We look at 13 crystals of three elements. Their net spin moments per atom were calculated with LDA. The code was Quantum ESPRESSO 7.5. Before these calculations, the structures had been relaxed with PBEsol. The mean atomic mass does not depend on the method. It follows from the formula.

```
crystal,mean atomic mass (u),net moment per atom (μB)
TiAlO3 (R3c),24.6,0.20
TiVO4 (Pc),27.1,0.16
MgNiO2 (R-3m),28.7,0.50
MgCuO2 (Pmn2_1),30.0,0.18
NbVO4 (P2_1/m),34.6,0.31
HfV3O8 (Pm),38.3,0.25
CdCuO2 (P3m1),52.0,0.14
MnFe2Co (P4/mmm),56.4,0.00
FeCo2Ni (P2/m),58.1,1.59
Co2NiCu (R3m),60.0,0.91
MnCoPd (I4mm),73.4,0.00
VGe2Sn (P-4m2),78.7,0.20
TiTaCo2 (P4/mmm),86.7,0.00
```

3 crystals here contain nickel. Their mean net spin moment per atom is 1.00 μB. For the others, it is 0.14 μB. Mean atomic mass does not tell us much about net spin moment per atom here. There is no clear pattern.